This table holds calculated density and volume per atom for 8 crystals that contain zinc. The method is MACE-MPA-0, the program MACE.

```
crystal            density (g/cm³)  volume per atom (Å³)
Sr3ZnPtO6 (R-3c)              6.61                 14.14
Zn4GeSn3O12 (Cm)              4.25                 17.23
Zn2SeS (P-6m2)                5.59                 17.95
ZnCu2SiS4 (I-4)               3.93                 18.44
ZnCdSn2O4 (Imm2)              5.15                 19.30
MgZnSi2As4 (I-4)              3.98                 23.21
ZnCd3Se2S2 (Cm)               4.88                 26.58
Zn4CdHg3Se8 (R3m)             6.16                 27.08
```

Across this table, density and volume per atom are not clearly related. To obtain the density in g/cm³, take the mean atomic mass in u, divide by the volume per atom in Å³ and multiply by 1.6605. The density is highest for Sr3ZnPtO6 and lowest for ZnCu2SiS4, at 6.61 g/cm³ and 3.93 g/cm³.